This table covers 12 oxygen interstitials in crystals that contain carbon. The gap between filled and empty levels and defect formation energy shown for each were calculated with PBEsol, with VASP 6.6.1 as the code.

```
crystal,crystal structure,defect,gap between filled and empty levels (eV),defect formation energy (eV)
C,I4_1/amd,"O interstitial, −1% biaxial strain in the (001) plane, cell of 33 atoms",3.69,8.04
NiCO3,R-3c,"O interstitial, cell of 41 atoms",0.36,3.39
ZnCO3,R-3c,"O interstitial, cell of 41 atoms",3.45,2.89
MgCN2,R-3m,"O interstitial, cell of 33 atoms",2.87,0.98
SiC,P3m1,"O interstitial, cell of 41 atoms",1.27,0.96
GeSiC2,P6_3mc,"O interstitial, cell of 33 atoms",1.70,0.75
ScAl3C3,P6_3/mmc,"O interstitial, cell of 43 atoms",0.00,0.56
TiSiC2,R3m,"O interstitial, cell of 29 atoms",1.09,-1.49
Al2CS,R3m,"O interstitial, cell of 29 atoms",0.80,-1.49
HfSiC2,Cmc2_1,"O interstitial, +1.5% biaxial strain in the (10-10) plane, cell of 33 atoms",0.94,-2.17
Al2TeC,R3m,"O interstitial, cell of 65 atoms",0.10,-2.65
Si14GeC,P-4m2,"O interstitial, cell of 33 atoms",0.19,-2.97
```

Crystals with a larger gap between filled and empty levels tend to have a higher defect formation energy as well, though not in every case. For the O interstitial in GeSiC2 against the O interstitial in NiCO3 it works the other way: the larger gap between filled and empty levels belongs to the O interstitial in GeSiC2 (1.70 eV against 0.36 eV), but the defect formation energy of the O interstitial in GeSiC2 is lower (0.75 eV against 3.39 eV). The O interstitial in HfSiC2 is another exception: its gap between filled and empty levels is larger than that of the O interstitial in ScAl3C3 (0.94 eV against 0.00 eV), yet its defect formation energy is lower (-2.17 eV against 0.56 eV).

The defects are neutral, and their energies are for atoms exchanged with the pure elements.